# Table of minimum direct gap and mean nearest-neighbour distance: crystals of space group P-4m2

Each row below is one of 9 crystals of space group P-4m2, with its minimum direct gap and mean nearest-neighbour distance as calculated by VASP using PBEsol.

| crystal | minimum direct gap (eV) | mean nearest-neighbour distance (Å) |
|---|---|---|
| TiSi2SnO8 | 3.6 | 1.658 |
| ScAlN2 | 2.8 | 1.967 |
| LaNbO4 | 2.0 | 2.150 |
| Zr2HfSiO8 | 1.8 | 1.982 |
| TiSnC2 | 1.4 | 2.079 |
| AgGaS2 | 0.6 | 2.347 |
| ZnSnP2 | 0.5 | 2.399 |
| AlB3P4 | 0.4 | 2.030 |
| Na2Ge2Br3Cl3 | 0.2 | 2.817 |

There is a general trend in the table for the mean nearest-neighbour distance to be smaller where the minimum direct gap is larger. One exception is LaNbO4. Its minimum direct gap is larger than that of AlB3P4 (2.0 eV against 0.4 eV), yet its mean nearest-neighbour distance is larger (2.150 Å against 2.030 Å).

Grouping the rows helps here: the crystals that contain oxygen, 3 in all, have a mean minimum direct gap of 2.5 eV, and the others have a mean of 1.0 eV. The largest minimum direct gap in this set belongs to TiSi2SnO8 (3.6 eV). The smallest belongs to Na2Ge2Br3Cl3 (0.2 eV).